Density and volume per atom of crystals of space group I4/mmm that contain germanium

For 11 crystals of space group I4/mmm that contain germanium, we calculated the density and volume per atom with PET-OMAD-S, using UPET. The results are collected in the table below. No calculation was needed for the mean atomic mass, which is given by the formula.

| crystal | mean atomic mass (u) | density (g/cm³) | volume per atom (Å³) |
|---|---|---|---|
| TaGe2 | 109 | 11.340 | 15.923 |
| LaPd2Ge2 | 99 | 8.737 | 18.892 |
| LaNi2Ge2 | 80 | 7.895 | 16.891 |
| YCo2Ge2 | 70 | 7.682 | 15.220 |
| CaRh2Ge2 | 78 | 7.430 | 17.483 |
| SrCo2Ge2 | 70 | 6.908 | 16.863 |
| Ge5Te4Se | 95 | 6.360 | 24.869 |
| Zr4GeO10 | 40 | 6.285 | 10.524 |
| CaCu2Ge2 | 62 | 6.147 | 16.878 |
| SiGe2 | 58 | 5.614 | 17.091 |
| Ge | 73 | 4.979 | 24.224 |

Of all entries, TaGe2 has the highest density (11.340 g/cm³), while Ge has the lowest (4.979 g/cm³). The mean atomic mass and the density broadly follow each other in this table: where one is higher, the other is mostly higher.

An example that does not fit is Ge5Te4Se, whose mean atomic mass (95 u) is higher than that of YCo2Ge2 (70 u), although its density (6.360 g/cm³) is lower than that of YCo2Ge2 (7.682 g/cm³). Comparing Ge5Te4Se with YCo2Ge2, the heavier atoms belong to Ge5Te4Se, but so does the larger volume per atom (24.869 Å³ against 15.220 Å³). Density is mean atomic mass over volume per atom, and here the volume wins, so Ge5Te4Se is the less dense of the two. Ge and Zr4GeO10 are another exception. Ge has the higher mean atomic mass (73 u against 40 u), yet its density is lower than that of Zr4GeO10 (4.979 g/cm³ against 6.285 g/cm³). The lower density of Ge comes from the room its atoms take up. The volume per atom is 24.224 Å³ for Ge and 10.524 Å³ for Zr4GeO10, and this outweighs the heavier atoms of Ge, because density is mean atomic mass divided by volume per atom.